# Results for crystals that contain germanium: volume per atom and density

Scope: 14 crystals that contain germanium. Quantities: volume per atom and density. Method: HISS, run in the unnamed plane-wave code. The mean atomic mass is given for reference. It comes from the formula, not from the calculations.

| crystal | mean atomic mass (u) | volume per atom (Å³) | density (g/cm³) |
|---|---|---|---|
| Ca2SiGeO6 (Fm-3m) | 28 | 9.6 | 4.8 |
| Ti2SiGeO8 (I-4m2) | 27 | 9.8 | 4.6 |
| CaGeO3 (cubic perovskite) | 32 | 10.2 | 5.2 |
| LiCo2Ge (Heusler) | 49 | 10.3 | 8.0 |
| Li3Co4Ni2Ge3 (Imm2) | 49 | 10.4 | 7.9 |
| Co2SiGe (P2_1) | 55 | 10.8 | 8.4 |
| Ti2V2SiGe (P4mm) | 50 | 14.3 | 5.8 |
| NiGe2 (fluorite) | 68 | 15.0 | 7.5 |
| Pd4SiGe (P4/mmm) | 88 | 15.7 | 9.3 |
| Sc2Al4FeGe2 (I4/mmm) | 44 | 16.7 | 4.4 |
| TiGe (NiAs type) | 60 | 17.6 | 5.7 |
| CdGeAsP (I2_12_12_1) | 73 | 23.4 | 5.2 |
| MgGeAs2 (I-42d) | 62 | 24.3 | 4.2 |
| MgGeSb2 (I-42d) | 85 | 30.9 | 4.6 |

The mean atomic mass and the volume per atom tend to rise together. Where the mean atomic mass is higher, the volume per atom is mostly larger. One exception is Co2SiGe against Sc2Al4FeGe2: Co2SiGe has the higher mean atomic mass (55 u against 44 u), yet its volume per atom is smaller (10.8 Å³ against 16.7 Å³). The 3 crystals that contain oxygen have a mean volume per atom of 9.9 Å³. The others average 17.2 Å³.